Table of effective electron mass, mean nearest-neighbour distance, minimum direct gap and effective hole mass for crystals that contain zirconium

For 10 crystals that contain zirconium, the table gives the effective electron mass, mean nearest-neighbour distance, minimum direct gap and effective hole mass as calculated with r2SCAN+D3(BJ)-ATM in the unnamed code.

<table>
<tr><th>crystal</th><th>structure</th><th>electron mass (mₑ)</th><th>mean nearest-neighbour distance (Å)</th><th>minimum direct gap (eV)</th><th>hole mass (mₑ)</th></tr>
<tr><td>ZrSi2GeO8</td><td>Pm</td><td>0.76</td><td>1.8307</td><td>2.08</td><td>1.7</td></tr>
<tr><td>ZrHf2Si4SnO16</td><td>Immm</td><td>0.79</td><td>1.8372</td><td>2.78</td><td>1.6</td></tr>
<tr><td>BaZrAl2O6</td><td>R32</td><td>1.59</td><td>1.9914</td><td>3.54</td><td>1.1</td></tr>
<tr><td>ZrHf2TiO8</td><td>R3m</td><td>2.75</td><td>2.1272</td><td>2.42</td><td>0.7</td></tr>
<tr><td>SrCaZr2O6</td><td>Cmmm</td><td>0.55</td><td>2.1747</td><td>3.92</td><td>1.3</td></tr>
<tr><td>ZrPtSe2S2</td><td>P2/m</td><td>0.42</td><td>2.4907</td><td>0.93</td><td>0.6</td></tr>
<tr><td>ZrSn3S8</td><td>R-3m</td><td>0.44</td><td>2.5716</td><td>1.07</td><td>0.9</td></tr>
<tr><td>ZrHf3Se3S5</td><td>Cm</td><td>0.59</td><td>2.5751</td><td>0.96</td><td>0.3</td></tr>
<tr><td>Ba3Zr2S7</td><td>I4/mmm</td><td>0.28</td><td>2.6897</td><td>1.11</td><td>0.8</td></tr>
<tr><td>Zr2AuIrSn2</td><td>R3m</td><td>0.63</td><td>2.7134</td><td>1.63</td><td>0.5</td></tr>
</table>

For the effective hole mass, the extremes are ZrSi2GeO8 at 1.7 mₑ and ZrHf3Se3S5 at 0.3 mₑ. A larger mean nearest-neighbour distance mostly goes with a smaller effective hole mass in this table. Against this tendency, ZrSn3S8 has a larger mean nearest-neighbour distance than ZrHf2TiO8 (2.5716 Å against 2.1272 Å) and still a larger effective hole mass (0.9 mₑ against 0.7 mₑ). A mean effective hole mass of 1.3 mₑ is found for the 5 crystals that contain oxygen, and one of 0.6 mₑ for the others. Take ZrSn3S8 (mean nearest-neighbour distance 2.5716 Å, effective hole mass 0.9 mₑ) and ZrHf3Se3S5 (mean nearest-neighbour distance 2.5751 Å, effective hole mass 0.3 mₑ): nearly the same mean nearest-neighbour distance, but clearly different effective hole mass.